Calculations with LDA in CP2K have now been completed for 10 crystals of space group Pm that contain germanium, and the table presents the resulting lattice parameter b and volume per atom.

\begin{tabular}{lrr}
\hline
crystal & b (Å) & volume per atom (Å³) \\
\hline
Si3Ge2SnN8 & 3.022 & 11.6 \\
Co3NiSi3Ge & 3.073 & 11.5 \\
Ti4Ni4Si3Ge & 3.602 & 12.6 \\
GeSnS2 & 3.783 & 20.8 \\
Si5Ge11 & 3.901 & 21.0 \\
Si4Ge11Sn & 3.949 & 21.8 \\
GeSnSe2 & 4.027 & 24.1 \\
Si2Ge11Sn3 & 4.048 & 23.5 \\
Ge11Sn5 & 4.145 & 25.2 \\
GeSnTe2 & 4.263 & 28.7 \\
\hline
\end{tabular}

In general, the larger the lattice parameter b, the larger the volume per atom, with some exceptions. This does not hold for Co3NiSi3Ge and Si3Ge2SnN8. The lattice parameter b is 3.073 Å for Co3NiSi3Ge and 3.022 Å for Si3Ge2SnN8, while the volume per atom is 11.5 Å³ and 11.6 Å³, so the volume per atom of Co3NiSi3Ge is smaller. Among all entries, the lattice parameter b is largest for GeSnTe2, with 4.263 Å, and smallest for Si3Ge2SnN8, with 3.022 Å. The lattice parameter b increases steadily along the series GeSnS2 3.783 Å, GeSnSe2 4.027 Å, GeSnTe2 4.263 Å, in which one element is replaced by the next heavier member of its group. Averaged over the 6 crystals that contain silicon, the lattice parameter b is 3.599 Å. For the remaining crystals the mean is 4.054 Å.